**Volume per atom, net spin moment per atom and formation energy in crystals that contain cobalt**

For 9 crystals that contain cobalt I computed the volume per atom, net spin moment per atom and formation energy using PBE as implemented in VASP 6.6.1. The values are collected below. The mean atomic mass is not a result of the calculations. It follows directly from the formula.

| crystal | mean atomic mass (u) | volume per atom (Å³) | net moment per atom (μB) | formation energy (eV/atom) |
|---|---|---|---|---|
| CaCd2Co9 (P4/mbm) | 66.3 | 13.9 | 1.142 | 0.10 |
| Mn2Co3Ge (P6_3/mmc) | 59.9 | 12.7 | 1.890 | -0.02 |
| Fe6CoPt (P4/mmm) | 73.6 | 12.3 | 2.292 | -0.06 |
| Ta11V2Fe6Co7 (R-3m) | 109.2 | 13.9 | 0.364 | -0.18 |
| Ba3Co4Pt4 (Cmcm) | 129.8 | 22.0 | 0.659 | -0.22 |
| Co2Si5P7 (P2_1) | 33.9 | 15.5 | 0.000 | -0.28 |
| La8Co2Rh3C12 (C2/m) | 67.3 | 16.8 | 0.000 | -0.29 |
| Ti4CoNi (F-43m) | 51.5 | 14.8 | 0.000 | -0.29 |
| Lu6InCo2 (Immm) | 142.5 | 23.4 | 0.000 | -0.31 |

Where the volume per atom is larger, the formation energy tends to be lower, with some exceptions. Compare Ba3Co4Pt4 with Ti4CoNi: the first has the larger volume per atom (22.0 Å³ against 14.8 Å³) and still the higher formation energy (-0.22 eV/atom against -0.29 eV/atom). CaCd2Co9 and Fe6CoPt are another exception: CaCd2Co9 has the larger volume per atom (13.9 Å³ against 12.3 Å³), yet its formation energy is higher (0.10 eV/atom against -0.06 eV/atom). Of all entries, Lu6InCo2 comes out with the largest volume per atom (23.4 Å³), while Fe6CoPt has the smallest (12.3 Å³).